The table lists 9 crystals that contain aluminium with their estimated Vickers hardness, density and longitudinal speed of sound. We calculate all values with PET-MAD-S 1.6 in UPET 0.3.1.

```
crystal,estimated Vickers hardness (GPa),density (g/cm³),longitudinal speed of sound (km/s)
AlIn3Sb3As (R3m),3,5.31,3.8
AlIn4Sb3As2 (Cm),3,5.36,3.9
Al4Ga2Sb5As (Cm),4,4.57,4.5
Al2InSbP2 (P3m1),5,3.90,5.2
Al4SbAs3 (Amm2),5,3.85,5.3
Al7Ga2As6P3 (Cm),6,3.64,5.9
Al3B5As8 (Cm),9,4.39,6.1
Al2GaP3 (I-4m2),7,2.93,7.0
AlGaPN (Pmm2),11,3.90,7.5
```

The density and the longitudinal speed of sound tend to move in opposite directions. A higher density usually goes with a lower longitudinal speed of sound. Al7Ga2As6P3 has a density of 3.64 g/cm³ and a longitudinal speed of sound of 5.9 km/s. AlGaPN has a higher density, 3.90 g/cm³. Its longitudinal speed of sound, 7.5 km/s, is nonetheless higher. This pair goes against the trend.

A similar density does not mean a similar longitudinal speed of sound. Al4SbAs3 has 3.85 g/cm³ and AlGaPN has 3.90 g/cm³, but the longitudinal speed of sound is 5.3 km/s for Al4SbAs3 and 7.5 km/s for AlGaPN. The density of AlIn4Sb3As2 is 5.36 g/cm³. This is the highest value here. The lowest value belongs to Al2GaP3, at 2.93 g/cm³. The mean density is 3.59 g/cm³ for the 4 crystals that contain phosphorus and 4.70 g/cm³ for all others.